**Crystals of three elements: maximum atomic spin moments**

This section reports the maximum atomic spin moments of 14 crystals of three elements. The values were computed at the PW91 level using GPAW 26.7.0. The crystal structures had been relaxed with PBEsol before these calculations. The mean atomic mass is not a calculated result. It follows directly from the chemical formula.

| crystal | structure | max. spin moment of an atom (μB) | mean atomic mass (u) |
|---|---|---|---|
| K2NiO2 | I4/mmm | 1.26 | 34 |
| TaVCo6 | Cmmm | 0.97 | 73 |
| TiV3O8 | P2/m | 1.12 | 27 |
| Fe3Ni5Pt4 | Pmmm | 2.96 | 103 |
| ZnCoO3 | R-3 | 0.66 | 34 |
| HfVO4 | Cm | 0.97 | 49 |
| HfVO4 | Pmc2_1 | 0.99 | 49 |
| CaMn2Se4 | spinel | 3.70 | 67 |
| FeCoB2 | Amm2 | 0.84 | 34 |
| MnSnO3 | R32 | 4.32 | 44 |
| FeNiB2 | Amm2 | 1.01 | 34 |
| TiTa3O8 | P2/m | 0.34 | 60 |
| FeHO2 | C2/c | 3.56 | 22 |
| NbV3O8 | Immm | 1.32 | 31 |

The maximum atomic spin moment ranges from 0.34 μB for TiTa3O8 to 4.32 μB for MnSnO3. No clear trend connects the mean atomic mass with the maximum atomic spin moment here.